# Table of distance to the site's neighbours and maximum gap near the Fermi level for a set of arsenic-doped crystals that contain sulfur

The table below lists the distance to the site's neighbours and maximum gap near the Fermi level of 8 arsenic-doped crystals that contain sulfur, as calculated with PBEsol in the unnamed code.

```
crystal     crystal structure                             defect  mean distance to neighbours (Å)  max. gap near the Fermi level (eV)
Pb5Te2Se2S                R3m         As-doped, cell of 30 atoms                           2.9740                               0.229
Cd5HgS6                  P3m1         As-doped, cell of 36 atoms                           2.5729                               0.454
Se3S                   P3_121         As-doped, cell of 36 atoms                           2.4756                               0.585
Cu2SiS3                Cmc2_1         As-doped, cell of 36 atoms                           2.3119                               0.910
CaCu2S2                 P-3m1         As-doped, cell of 45 atoms                           2.3723                               1.056
In2SeS                      –  As-doped, sheet, cell of 32 atoms                           2.5812                               1.131
ZnAg2SiS4                  Pc         As-doped, cell of 32 atoms                           2.4471                               1.159
Mg2SeS                  P-4m2         As-doped, cell of 32 atoms                           2.5874                               1.822
```

At the upper end of the range, As-doped Mg2SeS reaches a maximum gap near the Fermi level of 1.822 eV. At the lower end stands As-doped Pb5Te2Se2S, with 0.229 eV. The data do not show any evident connection between the maximum gap near the Fermi level and the distance to the site's neighbours.